Computed shear modulus, elastic constant C13 and elastic constant C11 of crystals of three elements

10 crystals of three elements, each with its shear modulus, elastic constant C13 and elastic constant C11. The numbers come from my MACE-MPA-0+D3(BJ) calculations in MACE 0.3.16.

| crystal | shear modulus (GPa) | C13 (GPa) | C11 (GPa) |
|---|---|---|---|
| NaTaO3 (P4/mbm) | 107.66 | 67.8 | 230.9 |
| YGaO3 (P3m1) | 34.37 | 62.2 | 230.4 |
| MgZn5O6 (R3) | 39.75 | 102.4 | 197.7 |
| Al2SbP (R3m) | 29.83 | 49.9 | 121.1 |
| Al6GaSb7 (R3m) | 25.61 | 37.5 | 100.9 |
| GaAlSb2 (P3m1) | 25.93 | 32.6 | 94.0 |
| In5SbAs4 (R3m) | 18.20 | 34.9 | 84.5 |
| In5Sb2As3 (R3m) | 17.09 | 32.0 | 79.6 |
| Hg3SeS2 (P3m1) | 11.18 | 38.3 | 71.4 |
| YSiTe3 (P-31m) | 13.02 | 4.0 | 59.5 |

- Crystals with a higher shear modulus mostly have a higher elastic constant C11 too.
- MgZn5O6 and YGaO3 go against this. MgZn5O6 has the higher shear modulus (39.75 GPa against 34.37 GPa), yet its elastic constant C11 is lower: 197.7 GPa against 230.4 GPa.
- Of all entries, NaTaO3 has the highest shear modulus (107.66 GPa) and Hg3SeS2 the lowest (11.18 GPa).
- Mean shear modulus: 60.59 GPa for the 3 crystals that contain oxygen, 20.12 GPa for the rest.